The table lists 13 crystals that contain sulfur together with their band gaps, as calculated with mBEEF in VASP. For the geometry, we relied on structures relaxed earlier with r2SCAN. The mean atomic mass is given by the formula of each crystal and is not an output of the calculations.

```
crystal,structure,band gap (eV),mean atomic mass (u)
Hg6Te3SeS2,Pmmm,0.0,144
Hg4SeS3,Pmm2,0.0,122
Cd4SeS3,Pmm2,1.6,78
SnS,Pnma,1.2,75
Mg5Te4S,I-4m2,3.1,66
NbS,NiAs type,0.0,62
Ag2S3,Fdd2,1.5,62
YS,rock salt,0.0,60
AlGaCu2Se2S2,C2,1.4,56
Cu3SbS4,I-42m,0.0,55
Zn4SeS3,Pmm2,2.6,55
CuAsS2,Pnma,0.5,51
VGaS2,R-3m,0.0,46
```

The band gap and the mean atomic mass don't seem to be connected in any clear way here. The band gap drops steadily along Zn4SeS3 2.6 eV, Cd4SeS3 1.6 eV, Hg4SeS3 0.0 eV, where only one element moves down its group.